# Computed values for crystals that contain manganese: shear modulus and bulk modulus

The shear modulus and bulk modulus of 8 crystals that contain manganese are shown below. They were computed with UPET 0.3.1 at the PET-OMat-S level.

| crystal | shear modulus (GPa) | bulk modulus (GPa) |
|---|---|---|
| MnFeNi (Fmm2) | 68 | 101.8 |
| MnFe2Ni6Pd3 (Pmm2) | 78 | 164.4 |
| MnCu7Sb4 (Amm2) | 36 | 93.3 |
| Mn4Fe7RhSi4 (P-43m) | 116 | 258.9 |
| Ta2NbMnO8 (Imm2) | 76 | 188.5 |
| MnCoNi3Pt3 (Pmm2) | 90 | 173.4 |
| MnCrP (P4/nmm) | 75 | 140.8 |
| Mn4Al8Co2CuAu (Fmmm) | 68 | 139.6 |

The table shows a tendency. The higher the shear modulus, the higher the bulk modulus, in most cases. The tendency does not hold for MnFe2Ni6Pd3 and Ta2NbMnO8. The shear modulus of MnFe2Ni6Pd3 is higher: 78 GPa against 76 GPa. But its bulk modulus is lower: 164.4 GPa against 188.5 GPa. The calculations say nothing about whether every crystal here can be made. Some have so far been described only on paper.